**Crystals that contain magnesium and their calculated elastic constant C44 and electronic permittivity**

The following table reports calculated elastic constant C44 and electronic permittivity for 15 crystals that contain magnesium. The calculations were made with PBEsol, and VASP 6.6.1 was used throughout.

```
crystal	structure	C44 (GPa)	electronic relative permittivity
Mg2SnO4	spinel	97.0	3.87
MgTiN2	I-42d	86.5	6.65
Mg4HfN4	P-43m	71.8	5.60
Mg3ZnSi2O8	P-3m1	71.1	3.09
Mg2ZnCdS4	R-3m	41.4	7.12
MgZn3Se4	I-42m	32.9	6.60
MgZnS2	P-4m2	32.8	5.02
Mg4TeSe3	P-43m	20.6	5.00
Mg2Zn2CdTe5	I-4m2	20.4	7.55
Mg3TeSe2	I-4m2	19.3	5.09
Mg3Te2S	I-4m2	17.6	5.29
MgZnTeSe	R3m	14.5	6.63
Mg4TeSeS2	P3m1	13.2	4.78
CsMg4P3	P4/mmm	11.6	6.79
Mg3Te2S	P3m1	10.2	5.26
```

At the upper end of the range in electronic permittivity stands Mg2Zn2CdTe5, with 7.55. At the lower end stands Mg3ZnSi2O8, with 3.09. The electronic permittivity and the elastic constant C44 do not appear to be related in any systematic way here. MgTiN2 and MgZn3Se4 have nearly the same electronic permittivity (6.65 and 6.60) but clearly different values of elastic constant C44 (86.5 GPa and 32.9 GPa).